Films that contain aluminium: mean nearest-neighbour distance and surface energy

This table holds calculated mean nearest-neighbour distance and surface energy for 16 films that contain aluminium. The method was PET-OMAD-S, and the program UPET.

```
crystal,crystal structure,film,mean nearest-neighbour distance (Å),surface energy (J/m²)
TaAlOs2(110),Heusler,6.5 Å,2.6188,3.0
Al5GaN6(10-10),P31m,9.4 Å,1.8495,2.3
AlCo(001),P2_13,11.4 Å,2.3575,2.3
AlGaO3(001),C2/m,16.5 Å,1.8434,2.1
TiNbAl6(010),C2/m,5.8 Å,2.6681,2.0
AlCu3(010),P2_1/m,4.0 Å,2.4560,1.8
ZrAl3(100),I4/mmm,4.0 Å,2.7481,1.7
Ti5AlSb2(101),I4/mcm,11.5 Å,2.6928,1.6
Al2Cu(100),I4/mcm,12.1 Å,2.4893,1.5
AlBN2(11-20),R3m,7.2 Å,1.5939,1.4
AlCu2Ag2(110),I4mm,8.4 Å,2.5299,1.2
Y2Al3SiSn(010),Cm,6.2 Å,2.7236,1.1
AlIn4P5(100),I-4,4.6 Å,2.4500,1.0
GaAlP2(010),Pmc2_1,6.7 Å,2.3037,0.9
AlAs(110),zinc blende,12.1 Å,2.4423,0.8
Al2Ga2InAs5(010),Imm2,4.0 Å,2.4354,0.6
```

Among these crystals the surface energy is highest for TaAlOs2(110) (3.0 J/m²) and lowest for Al2Ga2InAs5(010) (0.6 J/m²). In this table the mean nearest-neighbour distance and the surface energy show no clear relation. Although AlCu3(010) and Al2Ga2InAs5(010) are close in mean nearest-neighbour distance, at 2.4560 Å and 2.4354 Å, their surface energy is 1.8 J/m² and 0.6 J/m² respectively.